Calculated density, mean nearest-neighbour distance and formation energy, crystals that contain hafnium

This entry records the density, mean nearest-neighbour distance and formation energy of 19 crystals that contain hafnium. The values came from SevenNet-0 calculations run in SevenNet. The mean atomic mass was added from the formula and did not come from the calculations.

| crystal | structure | density (g/cm³) | mean nearest-neighbour distance (Å) | formation energy (eV/atom) | mean atomic mass (u) |
|---|---|---|---|---|---|
| HfCoSb | half-Heusler | 9.530 | 2.7290 | 0.135 | 120 |
| HfNi2Sb | P6_3/mmc | 10.914 | 2.5905 | -0.539 | 104 |
| ZrHfCo4Ni4 | Cmmm | 9.226 | 2.4048 | -0.120 | 74 |
| ZrHfPb2O6 | P4/mmm | 8.852 | 2.2545 | -2.494 | 78 |
| Zr4Hf2CO5 | P3m1 | 9.067 | 2.2415 | -2.126 | 68 |
| BaHf3O6 | P4/mmm | 9.064 | 2.2113 | -2.864 | 77 |
| Mg3ZrHf2O9 | P4/mmm | 5.375 | 2.2031 | -2.577 | 44 |
| HfSnPb2O6 | P4mm | 9.323 | 2.1642 | -2.021 | 81 |
| Ca2ZrHfO6 | I4/m | 5.528 | 2.1590 | -3.299 | 45 |
| HfTi2Nb3N6 | C2/m | 8.208 | 2.1373 | -1.389 | 53 |
| Hf2Ti3VN6 | Cm | 8.558 | 2.1114 | -1.646 | 53 |
| ZrHfO4 | P-42_1m | 7.090 | 2.1001 | -3.452 | 56 |
| Hf2In2O7 | C2/m | 6.814 | 2.0052 | -2.567 | 64 |
| ZrHfTi2O8 | Imm2 | 5.751 | 1.9844 | -3.234 | 41 |
| ZrHfGe2O8 | C222 | 5.852 | 1.9522 | -2.457 | 45 |
| ZrHfGe2O8 | C2/m | 6.429 | 1.9425 | -2.366 | 45 |
| HfSi2GeO8 | Pmmm | 6.234 | 1.8436 | -2.467 | 36 |
| ZrHfGe2O8 | I-4m2 | 6.238 | 1.8283 | -2.573 | 45 |
| HfSi2GeO8 | Cm | 5.519 | 1.7940 | -2.471 | 36 |

A higher mean atomic mass tended to go with a larger mean nearest-neighbour distance in this table. One case ran the other way: Hf2In2O7, with the higher mean atomic mass (64 u against 44 u for Mg3ZrHf2O9), had a mean nearest-neighbour distance of 2.0052 Å, smaller than the 2.2031 Å of Mg3ZrHf2O9. The comparison of ZrHfGe2O8 (I-4m2) with ZrHfTi2O8 likewise gave an exception. With 45 u, ZrHfGe2O8 (I-4m2) had the higher mean atomic mass (41 u for ZrHfTi2O8), but its mean nearest-neighbour distance (1.8283 Å) was smaller than that of ZrHfTi2O8 (1.9844 Å).